### Niobium-doped crystals compared by substitution energy and change in volume per atom

Here we have 14 niobium-doped crystals. For each one, the substitution energy and change in volume per atom were calculated with PBE in VASP.

```
crystal	crystal structure	defect	substitution energy (eV)	change in volume (%)
Ti6Al16Ir7	Fm-3m	Nb-doped, cell of 29 atoms	0.01	0.0
WMoSi4	P4/mmm	Nb-doped, cell of 24 atoms	-0.40	0.9
W2MoSi6	Fmmm	Nb-doped, cell of 27 atoms	-0.39	0.8
WSiC2	P6_3mc	Nb-doped, cell of 32 atoms	-0.77	0.7
ReWO6	P4/mmm	Nb-doped, cell of 32 atoms	-0.82	0.9
TiAu	P4/nmm	Nb-doped, cell of 32 atoms	0.57	0.3
Li2HfWO6	R3	Nb-doped, cell of 40 atoms	2.72	-0.3
WMoN2	P3m1	Nb-doped, cell of 32 atoms	-1.77	0.4
TaWMoN3	R3	Nb-doped, +0.75% biaxial strain in the (0001) plane, cell of 24 atoms	-2.25	0.1
WGeO5	Pmma	Nb-doped, cell of 28 atoms	-1.49	0.6
HfO2	P4_2/nmc	Nb-doped, cell of 24 atoms	3.56	-0.5
Zr2HfN3	P-3m1	Nb-doped, cell of 24 atoms	1.46	-0.6
MgTa2O6	P4_2/mnm	Nb-doped, cell of 36 atoms	0.63	-0.1
HfTi2MoN4	P3m1	Nb-doped, cell of 32 atoms	0.67	-0.6
```

4 of the crystals contain hafnium. Their average change in volume per atom comes to -0.5 %. The other crystals average 0.5 %. Put the change in volume per atom next to the substitution energy. Where the change in volume per atom is larger, the substitution energy is mostly lower. Not every pair follows this. For Nb-doped WMoSi4, the change in volume per atom is 0.9 %, above the 0.1 % of Nb-doped TaWMoN3. But the substitution energy of Nb-doped WMoSi4 is -0.40 eV, which is higher than the -2.25 eV of Nb-doped TaWMoN3. The defects carry no charge. Their energies are given for exchange of atoms with the pure elements.